### Table of calculated band gap, ionisation energy and electron affinity: sheets that contain tin

The table lists the band gap, ionisation energy and electron affinity of 13 sheets that contain tin, calculated with r2SCAN in VASP. Before these calculations, we relax all crystal structures with PBEsol.

```
crystal,band gap (eV),ionisation energy (eV),electron affinity (eV)
SnBr2,2.5,6.567,4.1
Sn2SeS,1.3,4.426,3.1
SnSe,1.0,4.261,3.2
PtSnSe2S2,1.0,5.719,4.7
HfSn3Se2S6,0.9,6.698,5.8
TiSn2S6,0.9,6.678,5.8
Sn2TeSe,0.7,4.015,3.3
ZrHfSn2S8,0.6,6.847,6.2
GeSnSb4Te8,0.6,4.696,4.1
GeSn3TeSe4S3,0.6,6.055,5.5
GeSnSe4,0.5,6.002,5.5
Zr3SnS8,0.4,6.806,6.4
TiSnS4,0.3,6.637,6.3
```

Of all entries, SnBr2 reaches the largest band gap (2.5 eV), while TiSnS4 shows the smallest (0.3 eV). Where the band gap is larger, the electron affinity is mostly smaller.

The tendency does not hold between HfSn3Se2S6 and GeSnSb4Te8: the band gap is 0.9 eV for HfSn3Se2S6 and 0.6 eV for GeSnSb4Te8, but the electron affinity is 5.8 eV for HfSn3Se2S6 and 4.1 eV for GeSnSb4Te8, so HfSn3Se2S6 has the larger electron affinity. A further exception is PtSnSe2S2. Compared with Sn2TeSe, it shows a larger band gap (1.0 eV versus 0.7 eV) but an electron affinity that is larger (4.7 eV versus 3.3 eV).